The band gap and formation energy shown in the table for 7 crystals that contain barium are not measured but computed, using r2SCAN as implemented in VASP.

\begin{tabular}{lrr}
\hline
crystal & band gap (eV) & formation energy (eV/atom) \\
\hline
Ba4Sb2O (I4/mmm) & 0.96 & -1.798 \\
BaSrPb2O6 (P4/mmm) & 0.00 & -1.888 \\
BaNaZrBiO6 (P4\_2/mmc) & 1.85 & -2.441 \\
Ba2SO (Cc) & 3.14 & -2.486 \\
Ba2TaRuO6 (P4/mmm) & 0.00 & -2.752 \\
BaCaNb2O6 (Amm2) & 0.00 & -3.100 \\
Ba4Zr2HfPbO12 (I4/mmm) & 3.05 & -3.255 \\
\hline
\end{tabular}

The formation energy does not appear to follow the band gap in any clear way for these crystals.